Let us work through a set of 9 crystals that contain nitrogen. Their net spin moments per atom were calculated with SIESTA at the LDA level and are listed below. A relaxation with r2SCAN provided the crystal structures for these calculations. Note the difference in kind here: the mean atomic mass comes from the formula alone, not from the calculations.

| crystal | structure | mean atomic mass (u) | net moment per atom (μB) |
|---|---|---|---|
| Ti3Cr2N5 | C2/m | 31.76 | 0.39 |
| MnSiN2 | Pna2_1 | 27.76 | 0.00 |
| Nb2CrCN2 | Imm2 | 46.31 | 0.34 |
| Hf2Cr3CN4 | R-3m | 58.10 | 0.77 |
| Ti4CrN5 | I4/m | 31.35 | 0.18 |
| Ti3CrAlN5 | Cm | 29.26 | 0.11 |
| Zr3VN4 | Pm-3m | 47.58 | 0.22 |
| V4CrN5 | I4/m | 32.58 | 0.24 |
| Ti3VN4 | Pm-3m | 31.32 | 0.05 |

In most rows, the mean atomic mass is higher when the net spin moment per atom is larger. This is a tendency rather than a strict rule. An exception appears with Ti3Cr2N5 and Zr3VN4. Although Ti3Cr2N5 has the larger net spin moment per atom (0.39 μB against 0.22 μB), its mean atomic mass of 31.76 u is lower than the 47.58 u of Zr3VN4. The net spin moment per atom ranges from 0.00 μB for MnSiN2 up to 0.77 μB for Hf2Cr3CN4. If we pick out the 6 crystals that contain chromium, their mean net spin moment per atom is 0.34 μB, compared with 0.09 μB for the remaining ones.